For 6 gold-doped crystals that contain oxygen, the table gives the density of states near the Fermi level and distance to the site's neighbours as calculated with PBEsol in the unnamed plane-wave code.

<table>
<tr><th>crystal</th><th>crystal structure</th><th>defect</th><th>DOS within 0.4 eV of the Fermi level (states/eV per atom)</th><th>mean distance to neighbours (Å)</th></tr>
<tr><td>Cd5HgO6</td><td>C2/m</td><td>Au-doped, cell of 36 atoms</td><td>0.1</td><td>2.27</td></tr>
<tr><td>ZnCdO2</td><td>R-3m</td><td>Au-doped, cell of 28 atoms</td><td>0.1</td><td>2.37</td></tr>
<tr><td>SrCuO2</td><td>P4/mmm</td><td>Au-doped, cell of 32 atoms</td><td>0.2</td><td>2.04</td></tr>
<tr><td>SrCu2O3</td><td>Cmmm</td><td>Au-doped, cell of 36 atoms</td><td>0.3</td><td>2.02</td></tr>
<tr><td>Al2NiO4</td><td>spinel</td><td>Au-doped, cell of 28 atoms</td><td>0.4</td><td>2.12</td></tr>
<tr><td>CaNi4O8</td><td>R-3m</td><td>Au-doped, cell of 26 atoms</td><td>0.4</td><td>1.99</td></tr>
</table>

The distance to the site's neighbours ranges from 1.99 Å for Au-doped CaNi4O8 to 2.37 Å for Au-doped ZnCdO2. On the whole, the density of states near the Fermi level falls as the distance to the site's neighbours rises, though not in every case. The tendency does not hold for Au-doped Al2NiO4 and Au-doped SrCu2O3: the distance to the site's neighbours of Au-doped Al2NiO4 is larger (2.12 Å against 2.02 Å), but its density of states near the Fermi level, 0.4 states/eV per atom, is higher than that of Au-doped SrCu2O3, 0.3 states/eV per atom.